# Computed minimum direct gaps for crystals of two elements

For 12 crystals of two elements, the table reports the minimum direct gaps as calculated with PBEsol in GPAW. The crystal structures come from an earlier relaxation with a different method, PBE. The calculations do not produce the mean atomic mass. The formula alone determines it.

| crystal | mean atomic mass (u) | minimum direct gap (eV) |
|---|---|---|
| Bi2O3 (P-3m1) | 93.2 | 1.500 |
| MgTe (P6_422) | 76.0 | 1.548 |
| HfO2 (P4_2/nmc) | 70.2 | 4.642 |
| BaCl2 (fluorite) | 69.4 | 5.463 |
| RuSi (zinc blende) | 64.6 | 0.437 |
| WO3 (ReO3 type) | 58.0 | 1.552 |
| ZnS (zinc blende) | 48.7 | 1.880 |
| ZnO (zinc blende) | 40.7 | 0.552 |
| Nb2O5 (Cmmm) | 38.0 | 2.147 |
| AlCl3 (Cmcm) | 33.3 | 3.034 |
| Si11Ge (Cm) | 31.8 | 0.576 |
| SiO2 (P3_221) | 20.0 | 5.918 |

SiO2 shows the largest minimum direct gap in the table, at 5.918 eV, while RuSi shows the smallest minimum direct gap, at 0.437 eV. The table reveals no clear link between the mean atomic mass and the minimum direct gap.